### Films with (110) faces that contain copper: mean nearest-neighbour distance, surface energy and work function

We ran r2SCAN calculations in the unnamed plane-wave code for 10 films with (110) faces that contain copper. The table shows the resulting mean nearest-neighbour distance, surface energy and work function.

\begin{tabular}{lrrrrr}
\hline
crystal & crystal structure & film & mean nearest-neighbour distance (Å) & surface energy (J/m²) & work function (eV) \\
\hline
NiCu(110) & P4/mmm & 5.2 Å & 2.441 & 2.24 & 4.879 \\
TiCu(110) & P4/nmm & 8.8 Å & 2.530 & 2.01 & 4.439 \\
Al2CuRu(110) & P4/mmm & 4.3 Å & 2.538 & 1.87 & 4.741 \\
TaAlCu2(110) & P4/mmm & 4.0 Å & 2.528 & 1.85 & 4.285 \\
Al2CuIr(110) & Cmme & 10.8 Å & 2.507 & 1.76 & 4.795 \\
Hf2CuPt(110) & P4/mmm & 9.4 Å & 2.706 & 1.73 & 4.087 \\
ScHfCu2(110) & P4/mmm & 6.8 Å & 2.690 & 1.66 & 3.812 \\
CuPd(110) & CsCl type & 18.8 Å & 2.570 & 1.63 & 5.036 \\
LaInCu2(110) & Heusler & 7.2 Å & 2.760 & 1.02 & 3.198 \\
SrCu2Sb2(110) & P4/nmm & 4.5 Å & 2.667 & 0.59 & 3.927 \\
\hline
\end{tabular}

Across the table, the mean nearest-neighbour distance ranges from 2.441 Å for NiCu(110) to 2.760 Å for LaInCu2(110). The surface energy and the mean nearest-neighbour distance mostly run against each other: a higher surface energy usually means a smaller mean nearest-neighbour distance. The trend fails for TiCu(110) and Al2CuIr(110). TiCu(110) has the higher surface energy of the two, 2.01 J/m² against 1.76 J/m². Still, its mean nearest-neighbour distance is larger, at 2.530 Å against 2.507 Å.